## Crystals that contain fluorine: band gaps

Using WC as implemented in FLEUR, we obtain the band gaps of 7 crystals that contain fluorine, shown in the table. A relaxation with PBEsol provides the crystal structures used here. The calculations do not produce the mean atomic mass, which follows from the chemical formula.

| crystal | structure | band gap (eV) | mean atomic mass (u) |
|---|---|---|---|
| Bi4N3F3 | C2/m | 0.000 | 93 |
| PdF2 | rutile | 0.000 | 48 |
| Sr2TiN2F2 | I4/mmm | 0.286 | 41 |
| Cs2CuBiF6 | Fm-3m | 1.136 | 65 |
| BaSnF6 | R-3 | 5.888 | 46 |
| SrF2 | fluorite | 6.990 | 42 |
| LiF | wurtzite | 7.667 | 13 |

The mean atomic mass mostly decreases as the band gap increases: a larger band gap usually comes with a lower mean atomic mass. BaSnF6 departs from this trend: its band gap is larger than that of Sr2TiN2F2 (5.888 eV against 0.286 eV), yet its mean atomic mass is higher (46 u against 41 u).

Band gaps calculated with WC are usually smaller than measured ones.